### Crystals that contain zinc: effective electron mass, minimum direct gap and formation energy

The following table gives the effective electron mass, minimum direct gap and formation energy for 7 crystals that contain zinc. The values are results of PBE calculations run in CP2K.

```
crystal             electron mass (mₑ)  minimum direct gap (eV)  formation energy (eV/atom)
Sc2ZnO4 (spinel)                  0.42                    2.962                      -2.921
MgZnF4 (I4_1/amd)                 0.46                    4.239                      -2.739
CaTi2ZnO6 (P4/mmm)                0.39                    1.058                      -2.494
CaZn2O3 (P3m1)                    0.24                    1.120                      -1.816
CaZn3O4 (R3m)                     0.21                    1.030                      -1.683
Zn3Cd4S7 (Imm2)                   0.14                    1.212                      -0.696
Zn7Te5Se2 (R3m)                   0.08                    0.477                      -0.523
```

The crystals Zn7Te5Se2 and Sc2ZnO4 mark the two ends of the range in formation energy, with -0.523 eV/atom and -2.921 eV/atom, respectively. In general, the effective electron mass is smaller where the formation energy is higher. Against this tendency, MgZnF4 has a higher formation energy than Sc2ZnO4 (-2.739 eV/atom and -2.921 eV/atom) but a larger effective electron mass (0.46 mₑ and 0.42 mₑ). Separating out the 4 crystals that contain oxygen gives a mean formation energy of -2.228 eV/atom for this subset and -1.319 eV/atom for the others.